Below are 14 crystals of three elements with their volume per atom and density, as calculated in MACE with MACE-MPA-0. Unlike the other columns, the mean atomic mass needs no calculation beyond the formula.

| crystal | volume per atom (Å³) | density (g/cm³) | mean atomic mass (u) |
|---|---|---|---|
| Cd3HgTe4 (P-43m) | 36.9 | 5.902 | 131 |
| In8As7P (I-42m) | 29.3 | 5.226 | 92 |
| LuMnHg2 (P4/mmm) | 21.2 | 12.353 | 158 |
| ScTaGe4 (F222) | 16.9 | 8.474 | 86 |
| TiAl3Cu (P3m1) | 16.4 | 3.893 | 38 |
| ZrTiSi2 (Cmmm) | 16.4 | 4.950 | 49 |
| CsMgF3 (cubic perovskite) | 15.3 | 4.659 | 43 |
| AlPO4 (P3_121) | 14.0 | 2.418 | 20 |
| CaZn3O4 (I-42m) | 13.6 | 4.581 | 38 |
| EuTiO3 (cubic perovskite) | 12.2 | 6.721 | 50 |
| CoReP (Pnma) | 11.7 | 13.042 | 92 |
| Zr3TiO8 (Amm2) | 11.5 | 5.429 | 37 |
| Ti5C2N3 (R-3m) | 9.8 | 5.157 | 31 |
| GaAlN2 (R-3m) | 9.1 | 5.689 | 31 |

Cd3HgTe4 comes out with the largest volume per atom, at 36.9 Å³, while GaAlN2 has the smallest volume per atom, at 9.1 Å³. There is a rough trend that the mean atomic mass is higher where the volume per atom is larger. The trend breaks for TiAl3Cu and CoReP. TiAl3Cu has a volume per atom of 16.4 Å³ and CoReP one of 11.7 Å³, yet the mean atomic mass is 38 u for TiAl3Cu and 92 u for CoReP, so lower for TiAl3Cu. We see this again for AlPO4 compared with Zr3TiO8: the volume per atom is 14.0 Å³ for AlPO4 and 11.5 Å³ for Zr3TiO8, so AlPO4 has the larger volume per atom, but the mean atomic mass of AlPO4 is lower at 20 u versus 37 u.